**Calculated band gaps of crystals that contain selenium**

Here we list 15 crystals that contain selenium together with their band gaps. The values are results of rVV10 calculations that we run in VASP. The column for mean atomic mass comes from the formula alone.

| crystal | structure | mean atomic mass (u) | band gap (eV) |
|---|---|---|---|
| Bi8TeSe3 | P3m1 | 169.70 | 0.00 |
| Hg8WSe6S | P3m1 | 143.40 | 0.00 |
| Hg3SnTe2Se2 | Pm | 141.70 | 0.00 |
| Sn2Pb2Te3Se3 | Cm | 127.15 | 0.00 |
| WSe2 | P6_3mc | 113.93 | 0.96 |
| HfSe2 | CdI2 type | 112.14 | 0.44 |
| TaCoTe2Se2 | P-6m2 | 108.84 | 0.00 |
| Ge5Sn2PbTe2Se6 | Cm | 96.05 | 0.66 |
| WSn3Se4S4 | P-6m2 | 82.01 | 0.00 |
| TiNb2SnSe4S4 | C2/m | 66.38 | 0.00 |
| ScGeSnSbSeS4 | P3m1 | 62.81 | 0.65 |
| Ca2Al2Se5 | P-3m1 | 58.78 | 0.50 |
| Ge4SeS3 | R3m | 58.21 | 0.51 |
| Sc2Ge2Se2S3 | P3m1 | 54.37 | 0.98 |
| H2SeC10O2F4 | P-1 | 16.27 | 2.49 |

In most cases, a higher mean atomic mass goes together with a smaller band gap. One departure is seen for WSe2, whose mean atomic mass of 113.93 u is higher than the 66.38 u of TiNb2SnSe4S4, while its band gap of 0.96 eV is larger than the 0.00 eV of TiNb2SnSe4S4.